Below are 18 single layers that contain selenium with their mean nearest-neighbour distance, density of states near the Fermi level and work function, as calculated using VASP with rev-vdW-DF2.

| crystal | mean nearest-neighbour distance (Å) | DOS within 0.2 eV of the Fermi level (states/eV per atom) | work function (eV) |
|---|---|---|---|
| CuSe | 2.44 | 0.7 | 5.84 |
| Fe2NiSe3 | 2.29 | 0.6 | 4.58 |
| ZrMoTe2Se2 | 2.67 | 0.5 | 4.99 |
| CrAsSe4 | 2.49 | 0.5 | 5.72 |
| CrPt3Se8 | 2.52 | 0.5 | 5.54 |
| NbCrSe2S2 | 2.43 | 0.5 | 5.47 |
| NbCrSe4 | 2.52 | 0.4 | 5.30 |
| ReMoSe4 | 2.52 | 0.4 | 4.60 |
| MnPSe3 | 2.32 | 0.4 | 5.03 |
| TaCrSe4 | 2.52 | 0.4 | 5.28 |
| CoBi2Se4 | 2.70 | 0.4 | 4.77 |
| Zr4Te5Se3 | 2.78 | 0.3 | 5.04 |
| ZrSnSe4 | 2.71 | 0.2 | 6.05 |
| Cd2TeSe | 2.83 | 0.2 | 5.11 |
| AlCuSe2 | 2.50 | 0.2 | 4.64 |
| Hf3Te2Se3S | 2.67 | 0.2 | 5.01 |
| Hf3Te2Se2S2 | 2.63 | 0.2 | 5.10 |
| Ta2PdSe6 | 2.54 | 0.1 | 5.28 |

Sorting by work function does not bring the densities of states near the Fermi level into any recognisable pattern. Of the crystals in the table, 5 contain chromium. Their mean work function is 5.46 eV, compared with 5.08 eV for the remainder.